**Density of states near the Fermi level, work function and surface energy across a set of films that contain copper**

The table below collects the density of states near the Fermi level, work function and surface energy of 6 films that contain copper, all of them calculated with PBEsol in Quantum ESPRESSO.

```json
[
  {"crystal": "ZnCuO2(11-20)", "crystal structure": "P3m1", "film": "9.6 Å", "DOS within 0.2 eV of the Fermi level (states/eV per atom)": 0.701, "work function (eV)": 5.650, "surface energy (J/m²)": 0.9},
  {"crystal": "Ni2CuRu2(001)", "crystal structure": "C2/m", "film": "10.8 Å", "DOS within 0.2 eV of the Fermi level (states/eV per atom)": 1.479, "work function (eV)": 5.064, "surface energy (J/m²)": 3.5},
  {"crystal": "Al6Ni5Cu(010)", "crystal structure": "Cmmm", "film": "12.2 Å", "DOS within 0.2 eV of the Fermi level (states/eV per atom)": 0.437, "work function (eV)": 4.765, "surface energy (J/m²)": 1.8},
  {"crystal": "NiCu2Ag(100)", "crystal structure": "I-4m2", "film": "3.7 Å", "DOS within 0.2 eV of the Fermi level (states/eV per atom)": 0.655, "work function (eV)": 4.728, "surface energy (J/m²)": 1.6},
  {"crystal": "CuW(100)", "crystal structure": "P4/nmm", "film": "6.4 Å", "DOS within 0.2 eV of the Fermi level (states/eV per atom)": 0.601, "work function (eV)": 4.039, "surface energy (J/m²)": 2.7},
  {"crystal": "Cu4Ag3Pt(11-20)", "crystal structure": "R3m", "film": "6.8 Å", "DOS within 0.2 eV of the Fermi level (states/eV per atom)": 0.332, "work function (eV)": 4.523, "surface energy (J/m²)": 1.5}
]
```

A tendency can be seen between the two properties, in that a larger work function usually comes with a higher density of states near the Fermi level. A departure from this tendency is seen for ZnCuO2(11-20) and Ni2CuRu2(001). Of the two, ZnCuO2(11-20) has the larger work function, 5.650 eV compared with 5.064 eV, whereas its density of states near the Fermi level, 0.701 states/eV per atom, is lower than the 1.479 states/eV per atom of Ni2CuRu2(001). The largest work function in the table belongs to ZnCuO2(11-20) and the smallest to CuW(100), the two values being 5.650 eV and 4.039 eV.